Results for films that contain zinc: electron affinity, band gap and ionisation energy

The following table holds 12 films that contain zinc together with their electron affinity, band gap and ionisation energy, all calculated by me with HSE06@PBE in GPAW. The geometries come from a prior relaxation with PBE.

| crystal | crystal structure | film | electron affinity (eV) | band gap (eV) | ionisation energy (eV) |
|---|---|---|---|---|---|
| Mg2ZnO3(100) | C2/m | 6.4 Å | 2.57 | 3.990 | 6.56 |
| Mg3ZnO4(11-20) | P3m1 | 4.9 Å | 2.85 | 3.899 | 6.75 |
| Zn2TeSe(11-20) | R3m | 4.2 Å | 3.02 | 3.206 | 6.23 |
| ZnBeSe2(110) | I-42d | 9.7 Å | 3.11 | 3.363 | 6.47 |
| MgZnO2(001) | I4_1/amd | 4.3 Å | 3.17 | 2.813 | 5.98 |
| ZnCd2Te3(11-20) | P3m1 | 4.6 Å | 3.18 | 2.722 | 5.90 |
| ZnCl2(110) | I-42d | 6.2 Å | 3.40 | 5.349 | 8.75 |
| CaZn2As2(10-11) | P-3m1 | 9.7 Å | 3.58 | 1.501 | 5.08 |
| Mg2ZnSi3N6(010) | Cm | 4.6 Å | 3.61 | 2.349 | 5.96 |
| ZnAs(010) | Pbca | 7.3 Å | 3.66 | 1.657 | 5.32 |
| MgZnF4(010) | Cmmm | 13.5 Å | 3.82 | 6.378 | 10.20 |
| MgZn2CdO4(11-20) | P3m1 | 5.0 Å | 4.10 | 2.998 | 7.10 |

Among these crystals, the band gap of MgZnF4(010) is largest, at 6.378 eV, while that of CaZn2As2(10-11) is smallest, at 1.501 eV. Crystals with a larger band gap mostly have a higher ionisation energy as well. One counterexample is Mg2ZnO3(100) compared with MgZn2CdO4(11-20). Its band gap is larger (3.990 eV versus 2.998 eV), while its ionisation energy is lower (6.56 eV versus 7.10 eV).